The table lists the volume per atom and minimum direct gap of 10 crystals that contain tungsten. All values were calculated with rev-vdW-DF2 in VASP 6.6.1.

\begin{tabular}{lrrr}
\hline
crystal & structure & volume per atom (Å³) & minimum direct gap (eV) \\
\hline
W2SnSe2S4 & Cm & 20.64 & 0.4 \\
W3MoSe3S5 & Pm & 19.02 & 1.3 \\
W2SeS3 & Pm & 18.68 & 1.5 \\
WMoSe4 & Cm & 20.57 & 1.2 \\
WSeS & R3m & 19.20 & 1.7 \\
W4Se7S & P3m1 & 20.26 & 1.1 \\
WMoTe4 & Pmma & 25.42 & 0.8 \\
WMo3Te4Se4 & Pm & 22.99 & 0.9 \\
W2Mo2TeSe7 & P3m1 & 21.11 & 0.9 \\
WSiAs2O8 & Pm & 14.76 & 2.2 \\
\hline
\end{tabular}

The table shows a tendency. The volume per atom mostly falls as the minimum direct gap grows. WMo3Te4Se4 and W2SnSe2S4 form an exception. WMo3Te4Se4 has the larger minimum direct gap of the two, with 0.9 eV against 0.4 eV. Its volume per atom, however, is larger, with 22.99 Å³ against 20.64 Å³.